### Density, density of states near the Fermi level and volume per atom in crystals of space group P-62m, calculated values

Below are 8 crystals of space group P-62m. The columns give their density, density of states near the Fermi level and volume per atom. These values come from rSCAN calculations in VASP. Mean atomic mass is taken from the formula. It is not part of the computed results.

| crystal | density (g/cm³) | mean atomic mass (u) | DOS within 0.2 eV of the Fermi level (states/eV per atom) | volume per atom (Å³) |
|---|---|---|---|---|
| GaAg2 | 9.5 | 95.2 | 0.3 | 16.698 |
| CaAgGe | 5.7 | 73.5 | 0.5 | 21.420 |
| Zr6NiTe2 | 7.5 | 95.7 | 0.5 | 21.190 |
| LuPtSn | 13.0 | 162.9 | 0.3 | 20.793 |
| GaPd2 | 10.6 | 94.2 | 0.4 | 14.713 |
| PtWGe | 16.3 | 150.5 | 0.6 | 15.339 |
| PdWGe | 13.4 | 121.0 | 0.6 | 15.032 |
| GaPt2 | 17.1 | 153.3 | 0.4 | 14.923 |

Of all crystals here, CaAgGe has the largest volume per atom. Its value is 21.420 Å³. The smallest volume per atom is that of GaPd2, at 14.713 Å³. Crystals with a higher density mostly have a smaller volume per atom. This is a tendency, not a strict rule. Compare PtWGe with GaPd2. The density is higher for PtWGe, at 16.3 g/cm³ against 10.6 g/cm³. The volume per atom of PtWGe, 15.339 Å³, is nevertheless larger than that of GaPd2, 14.713 Å³. Compare PtWGe with GaPd2. The atoms of PtWGe have a mean mass of 150.5 u. Those of GaPd2 have 94.2 u. This difference more than makes up for the larger volume per atom of PtWGe. It is the reason PtWGe is denser. 3 crystals contain gallium. Their mean volume per atom is 15.445 Å³. The mean for the others is 18.755 Å³.